A comparison of minimum direct gaps across crystals of space group R3m

Calculations with LDA in FLEUR provide the minimum direct gaps of 16 crystals of space group R3m, which are set out in the table below. The crystal structures used in these calculations had previously been relaxed with PBE. The mean atomic mass listed in the table is not a result of the calculations but follows directly from the chemical formula.

| crystal | minimum direct gap (eV) | mean atomic mass (u) |
|---|---|---|
| SrSnO2 | 2.4 | 59.58 |
| Al2O3 | 3.9 | 20.39 |
| Al2AsP | 2.0 | 39.96 |
| YSc2Ga2N5 | 1.4 | 38.83 |
| ZnSiN2 | 0.7 | 30.37 |
| SrMgSO | 2.1 | 40.00 |
| KYTeS | 2.0 | 71.92 |
| Cu3AuSO | 1.1 | 72.61 |
| YSc2In2N5 | 1.7 | 47.85 |
| Si6GeSn | 0.2 | 44.98 |
| KScTeS | 1.2 | 60.93 |
| Cu3AgSO | 1.0 | 57.76 |
| MgCdSe2 | 1.0 | 73.66 |
| GeSnN2 | 1.5 | 54.84 |
| SnPbO2 | 1.3 | 89.48 |
| KLaTeS | 2.1 | 84.42 |

No clear relation between the minimum direct gap and the mean atomic mass emerges from these results. Of all the crystals listed, Al2O3 shows the largest minimum direct gap (3.9 eV), while the smallest minimum direct gap belongs to Si6GeSn (0.2 eV).